For 18 films that contain molybdenum we calculated work function and density of states near the Fermi level with LDA, using VASP, and collected the results in the table. The crystal structures had been relaxed with r2SCAN before these calculations.

| crystal | crystal structure | film | work function (eV) | DOS within 0.2 eV of the Fermi level (states/eV per atom) |
|---|---|---|---|---|
| MoB2(11-20) | P6/mmm | 13.6 Å | 5.53 | 0.54 |
| LiMoC2(11-20) | R-3m | 4.6 Å | 5.02 | 0.49 |
| TiMo2S4(010) | C2/m | 6.3 Å | 4.98 | 0.84 |
| MoAs2(110) | C2/m | 12.1 Å | 4.95 | 0.60 |
| VMoN2(10-10) | P-3m1 | 4.8 Å | 4.94 | 0.59 |
| MoSiC2(11-20) | P3m1 | 9.3 Å | 4.83 | 0.38 |
| NiMo2(101) | I4/mcm | 5.5 Å | 4.79 | 1.11 |
| MoN(11-20) | WC type | 7.1 Å | 4.66 | 0.69 |
| TiMoN2(10-10) | P-3m1 | 4.9 Å | 4.64 | 0.55 |
| WMoSi3Ge(010) | Amm2 | 9.1 Å | 4.56 | 0.53 |
| TiMoC2(11-20) | R-3m | 4.5 Å | 4.53 | 0.44 |
| Ag2Mo3(100) | C2/m | 20.4 Å | 4.37 | 0.71 |
| WMo2(0001) | CdI2 type | 5.4 Å | 4.23 | 1.15 |
| Ti3Al2Mo(10-10) | P-3m1 | 15.4 Å | 4.12 | 0.71 |
| HfNb2MoC4(010) | C2/m | 7.9 Å | 4.10 | 0.53 |
| Ti2MoSi6(001) | C222 | 19.4 Å | 3.95 | 0.53 |
| Ti3MoN2(010) | Imm2 | 8.3 Å | 3.83 | 0.91 |
| Ba2MoO4(001) | I4/mmm | 20.2 Å | 1.19 | 0.44 |

The densities of states near the Fermi level do not follow the work functions in any recognisable pattern.